Each row of the table is one of 6 molybdenum-doped crystals. The columns give the maximum atomic spin moment, distance to the site's neighbours, change in volume per atom and gap between filled and empty levels. These are results of PBEsol calculations in VASP.

| crystal | crystal structure | defect | max. spin moment of an atom (μB) | mean distance to neighbours (Å) | change in volume (%) | gap between filled and empty levels (eV) |
|---|---|---|---|---|---|---|
| Mn3WO6 | R-3 | Mo-doped, cell of 40 atoms | 4.34 | 1.9474 | -0.7 | 0.2 |
| Sr2NiWO6 | I4/m | Mo-doped, cell of 40 atoms | 1.56 | 1.9182 | -0.3 | 0.6 |
| LiNbF6 | R-3 | Mo-doped, cell of 32 atoms | 0.81 | 1.8880 | -0.1 | 0.1 |
| LuYTa2O8 | C2 | Mo-doped, cell of 24 atoms | 0.75 | 1.8804 | -0.2 | 0.2 |
| TaNbO5 | Pmc2_1 | Mo-doped, cell of 28 atoms | 0.51 | 1.8825 | -0.9 | 0.0 |
| AgReO4 | I4_1/a | Mo-doped, cell of 24 atoms | 0.14 | 1.7896 | -3.1 | 0.0 |

As a rule, a larger maximum atomic spin moment goes with a larger distance to the site's neighbours in this table. An exception is Mo-doped LuYTa2O8. Its maximum atomic spin moment of 0.75 μB is larger than the 0.51 μB of Mo-doped TaNbO5. Its distance to the site's neighbours of 1.8804 Å is smaller than the 1.8825 Å of Mo-doped TaNbO5. The distance to the site's neighbours ranges from 1.7896 Å for Mo-doped AgReO4 to 1.9474 Å for Mo-doped Mn3WO6.